The table below lists the Debye temperature and c-axis lattice thermal conductivity at 300 K of 12 crystals of space group I-4m2 that contain phosphorus, as calculated with PET-OMat-S in UPET.

<table>
<tr><th>crystal</th><th>elastic Debye temperature (K)</th><th>c-axis lattice thermal conductivity at 300 K (W/(m K))</th></tr>
<tr><td>Al3As2P</td><td>423</td><td>36.1</td></tr>
<tr><td>AlGa2AsP2</td><td>403</td><td>19.3</td></tr>
<tr><td>AlGa2As2P</td><td>364</td><td>25.2</td></tr>
<tr><td>Ga2InP3</td><td>361</td><td>32.4</td></tr>
<tr><td>Al2In3P5</td><td>358</td><td>13.8</td></tr>
<tr><td>AlIn2P3</td><td>345</td><td>23.0</td></tr>
<tr><td>Ga3SbP2</td><td>329</td><td>13.2</td></tr>
<tr><td>GaIn2P3</td><td>323</td><td>31.2</td></tr>
<tr><td>AlIn2AsP2</td><td>312</td><td>12.1</td></tr>
<tr><td>AlGa2Sb2P</td><td>295</td><td>12.9</td></tr>
<tr><td>AlIn2Sb2P</td><td>239</td><td>10.8</td></tr>
<tr><td>In3SbP2</td><td>237</td><td>8.0</td></tr>
</table>

On the whole, c-axis lattice thermal conductivity at 300 K and Debye temperature move in the same direction across the table, although individual crystals depart from this. One departure from the trend concerns GaIn2P3 and AlGa2AsP2. With a c-axis lattice thermal conductivity at 300 K of 31.2 W/(m K), GaIn2P3 lies above AlGa2AsP2 at 19.3 W/(m K), but its Debye temperature, 323 K, is lower than that of AlGa2AsP2, 403 K. The values of c-axis lattice thermal conductivity at 300 K are bounded by those of Al3As2P and In3SbP2, at 36.1 W/(m K) and 8.0 W/(m K) respectively. Taking separately the 4 crystals that contain antimony, one obtains a mean c-axis lattice thermal conductivity at 300 K of 11.2 W/(m K). The other crystals give a mean of 24.1 W/(m K).